This table holds calculated substitution energy, change in volume per atom and distance to the site's neighbours for 7 antimony-doped crystals. The calculations used PBE+D3(BJ) and were run in VASP.

```
crystal	crystal structure	defect	substitution energy (eV)	change in volume (%)	mean distance to neighbours (Å)
Hf3SeS5	P3m1	Sb-doped, cell of 36 atoms	3.3	1.2	2.93
HfSeS	P3m1	Sb-doped, cell of 36 atoms	3.3	0.8	2.91
WMoTeS3	P3m1	Sb-doped, cell of 36 atoms	4.1	2.1	2.81
GaInSe2	R3m	Sb-doped, cell of 28 atoms	1.9	0.6	2.76
Se	P3_121	Sb-doped, cell of 27 atoms	0.0	-0.5	2.66
PtSnS4	P-3m1	Sb-doped, cell of 24 atoms	0.7	-0.5	2.64
Ga4Te2SeS	P3m1	Sb-doped, cell of 32 atoms	1.5	1.3	2.63
```

Crystals with a larger distance to the site's neighbours mostly have a higher substitution energy as well. Sb-doped Se does not follow this: its distance to the site's neighbours is larger than that of Sb-doped Ga4Te2SeS (2.66 Å against 2.63 Å), yet its substitution energy is lower (0.0 eV against 1.5 eV). The distance to the site's neighbours is largest for Sb-doped Hf3SeS5 (2.93 Å) and smallest for Sb-doped Ga4Te2SeS (2.63 Å).

The defects are neutral, and their energies are for atoms exchanged with the pure elements.